# Calculated formation energy, lattice parameter c and density of crystals of space group P2_1/c that contain antimony

This table collects calculated formation energy, lattice parameter c and density for 6 crystals of space group P2_1/c that contain antimony. All values come from MACE-MPA-0 calculations carried out in MACE 0.3.16.

```
crystal   formation energy (eV/atom)  c (Å)  density (g/cm³)
NbSbO4                        -2.211   8.33            5.267
CoSb2                         -0.183   6.59            8.159
Zn3Sb2O8                      -1.437   7.74            5.102
TaSbO                         -1.077   5.80            9.715
Sn2Sb2O7                      -1.414   8.76            4.448
RuSbS                         -0.438   6.28            7.507
```

No crystal in the table exceeds the lattice parameter c of Sn2Sb2O7, which is 8.76 Å, and none falls below that of TaSbO, which is 5.80 Å. On the whole, the lattice parameter c is smaller where the density is higher. One exception is NbSbO4: its density of 5.267 g/cm³ is higher than the 5.102 g/cm³ of Zn3Sb2O8, but its lattice parameter c, 8.33 Å, is larger than that of Zn3Sb2O8, 7.74 Å.